Below, 6 sheets that contain oxygen with their ionisation energy and minimum direct gap, each value calculated at the LAK level in VASP. Geometries come from an earlier relaxation with rev-vdW-DF2.

```
crystal          form  ionisation energy (eV)  minimum direct gap (eV)
ScHO2        2 layers                     5.6                    4.782
PbHClO       2 layers                     6.2                    3.607
PbC2O4       2 layers                     5.9                    3.346
PbO          4 layers                     4.2                    2.369
PdSeO3   single layer                     5.5                    1.712
ZnPtO2       3 layers                     5.9                    1.287
```

The ionisation energy of PbHClO is the highest in the set (6.2 eV), and that of PbO is the lowest (4.2 eV). Sorted by minimum direct gap, the ionisation energy values are scattered without a clear pattern.